Calculations with PBEsol in Quantum ESPRESSO gave the maximum gap near the Fermi level and defect formation energy shown below for 10 nitrogen vacancies.

```
crystal	crystal structure	defect	max. gap near the Fermi level (eV)	defect formation energy (eV)
Sc4InN5	I4/m	N vacancy (next to 1 In and 5 Sc), cell of 29 atoms	0.4	3.03
Al2Ga9InN12	Cm	N vacancy (site 1 of 8), cell of 23 atoms	2.3	3.73
GaAlN2	P3m1	N vacancy (next to 1 Al and 3 Ga), cell of 35 atoms	2.4	4.29
Si2GeN4	Pm	N vacancy (site 7 of 8), cell of 27 atoms	0.9	2.54
Al7GaN8	Pm	N vacancy (site 3 of 8), cell of 31 atoms	2.8	5.97
AlN	zinc blende	N vacancy, cell of 31 atoms	2.7	5.84
SrSiN2	P2_1/c	N vacancy (3-fold site), cell of 31 atoms	2.0	4.42
Si3Ge3N8	Pm	N vacancy (site 5 of 8), cell of 27 atoms	0.7	2.70
Ga4AsN3	P-43m	N vacancy, cell of 31 atoms	1.1	0.42
Al2Ga3InN6	Cm	N vacancy (next to 2 Al and 2 Ga), cell of 35 atoms	1.8	4.47
```

- The defect formation energy and the maximum gap near the Fermi level tend to rise together. Where the defect formation energy is higher, the maximum gap near the Fermi level is mostly larger.
- The N vacancy in Sc4InN5 departs from the tendency relative to the N vacancy in Ga4AsN3: a higher defect formation energy (3.03 eV against 0.42 eV) with a smaller maximum gap near the Fermi level (0.4 eV against 1.1 eV).
- Averaged over the 5 crystals that contain aluminium, the maximum gap near the Fermi level is 2.4 eV. Over the remaining crystals it is 1.0 eV.

All defects are neutral, and defect energies refer to atoms exchanged with the pure elements.